Each row holds one of 6 crystals of space group Fd-3m, with its density, mean nearest-neighbour distance and minimum direct gap as calculated by SCAN in VASP.

| crystal | density (g/cm³) | mean nearest-neighbour distance (Å) | minimum direct gap (eV) |
|---|---|---|---|
| SnS2 | 4.293 | 2.5736 | 1.57 |
| SnSe2 | 5.669 | 2.7175 | 0.73 |
| Zr3N4 | 5.752 | 2.1336 | 1.14 |
| Ge3N4 | 6.539 | 1.9235 | 2.58 |
| Sn3N4 | 7.412 | 2.1220 | 0.82 |
| Hf3N4 | 10.845 | 2.0968 | 1.39 |

SnS2 shows the lowest density (4.293 g/cm³), while Hf3N4 shows the highest (10.845 g/cm³). Crystals with a larger mean nearest-neighbour distance mostly have a lower density. SnSe2 and SnS2 run against this tendency: SnSe2 has the larger mean nearest-neighbour distance (2.7175 Å against 2.5736 Å), yet its density is higher (5.669 g/cm³ against 4.293 g/cm³). The mean nearest-neighbour distance hardly separates Sn3N4 (2.1220 Å) from Hf3N4 (2.0968 Å), yet their densities differ clearly, at 7.412 g/cm³ and 10.845 g/cm³. For the 3 crystals that contain tin, the density averages 5.791 g/cm³, compared with 7.712 g/cm³ for the rest.